We have now calculated the density of states near the Fermi level, change in volume per atom and substitution energy for 7 tungsten-doped crystals, using r2SCAN in GPAW 26.7.0, and the results are collected in the table.

```
crystal,crystal structure,defect,DOS within 0.4 eV of the Fermi level (states/eV per atom),change in volume (%),substitution energy (eV)
HfTaNbC3,I4mm,"W-doped, cell of 30 atoms",0.3,-0.569,1.8
TaNbC,P3m1,"W-doped, cell of 27 atoms",0.3,-0.770,0.8
TiH2,fluorite,"W-doped, cell of 48 atoms",0.4,-0.151,2.2
TaB2,P6/mmm,"W-doped, cell of 24 atoms",0.3,-0.588,1.9
ZrNbC2,R-3m,"W-doped, cell of 28 atoms",0.3,-0.751,1.5
TiB2,P6/mmm,"W-doped, cell of 24 atoms",0.2,-0.141,2.4
HfZn2,cubic Laves,"W-doped, cell of 24 atoms",0.8,-2.150,0.9
```

- Of the crystals in the table, W-doped TiB2 has the largest change in volume per atom, at -0.141 %, and W-doped HfZn2 the smallest, at -2.150 %.
- On the whole, the change in volume per atom follows the substitution energy upward, although some crystals may not fit the trend.
- W-doped TaB2 and W-doped HfTaNbC3 go against this. The substitution energy of W-doped TaB2 is higher (1.9 eV versus 1.8 eV), but its change in volume per atom, -0.588 %, is smaller than the -0.569 % of W-doped HfTaNbC3.

Defects are taken as neutral throughout, and atoms are exchanged with the pure elements when computing their energies.